# Crystals of space group P4mm compared by densities of states near the Fermi level

I run OFR2 calculations in VASP for 7 crystals of space group P4mm, and the table shows the resulting densities of states near the Fermi level. The structures come from an earlier relaxation with r2SCAN, not with the method used here. Unlike the other columns, the mean atomic mass follows directly from the formula.

| crystal | mean atomic mass (u) | DOS within 0.2 eV of the Fermi level (states/eV per atom) |
|---|---|---|
| Zr2Nb2CN3 | 53 | 0.35 |
| Hf2Nb2CN3 | 75 | 0.34 |
| HfTaNbRu3 | 126 | 0.83 |
| ZrTaNbRu3 | 111 | 0.93 |
| Ti2W2SiGe | 94 | 0.67 |
| Ti2V2SiGe | 50 | 0.57 |
| TiTaNbRu3 | 104 | 0.77 |

ZrTaNbRu3 has the highest density of states near the Fermi level in the table, 0.93 states/eV per atom, and Hf2Nb2CN3 the lowest, 0.34 states/eV per atom. On the whole, the mean atomic mass rises with the density of states near the Fermi level: where the density of states near the Fermi level is higher, the mean atomic mass tends to be higher too. Against this tendency, Ti2V2SiGe has a higher density of states near the Fermi level than Hf2Nb2CN3 (0.57 states/eV per atom against 0.34 states/eV per atom) and yet a lower mean atomic mass (50 u against 75 u). The mean density of states near the Fermi level is 0.84 states/eV per atom among the crystals that contain tantalum (there are 3) and 0.48 states/eV per atom among the others.